The table below lists 8 crystals of three elements with their maximum atomic spin moment, density of states near the Fermi level and degree of spin polarisation near the Fermi level. All of these values come from optB86b-vdW calculations run in VASP 6.6.1. Before any of this, the structures had already been relaxed with PBEsol.

| crystal | max. spin moment of an atom (μB) | DOS within 0.2 eV of the Fermi level (states/eV per atom) | degree of spin polarisation (%) |
|---|---|---|---|
| Fe3Co2Ni (P-3m1) | 2.65 | 1.229 | 77 |
| Fe3Co2Pd (P-3m1) | 2.74 | 1.081 | 76 |
| Fe3Co2Pt (P-3m1) | 2.72 | 1.079 | 74 |
| Al2Co3Au3 (Fmmm) | 1.15 | 0.857 | 72 |
| Fe4Co3Rh (P4/mmm) | 2.78 | 0.873 | 64 |
| MnFeNi6 (P4/mmm) | 3.21 | 0.796 | 29 |
| Mn3W3B4 (Amm2) | 1.89 | 0.560 | 15 |
| MnFePd6 (P4/mmm) | 3.79 | 0.737 | 12 |

Of all the crystals here, Fe3Co2Ni has the highest degree of spin polarisation near the Fermi level, at 77 %, and MnFePd6 has the lowest, at 12 %. As a rough pattern, crystals with a higher density of states near the Fermi level also tend to have a higher degree of spin polarisation near the Fermi level, though not every pair follows it. One pair that breaks the pattern is Fe4Co3Rh and Al2Co3Au3. The density of states near the Fermi level of Fe4Co3Rh is 0.873 states/eV per atom and that of Al2Co3Au3 is 0.857 states/eV per atom, yet the degree of spin polarisation near the Fermi level of Fe4Co3Rh, 64 %, is lower than the 72 % of Al2Co3Au3. In the series Fe3Co2Ni 77 %, Fe3Co2Pd 76 %, Fe3Co2Pt 74 % we swap one element for the next one down its group, and each swap lowers the degree of spin polarisation near the Fermi level. A quick split helps here: the 3 crystals that contain manganese come to 19 % in mean degree of spin polarisation near the Fermi level, the others to 73 %.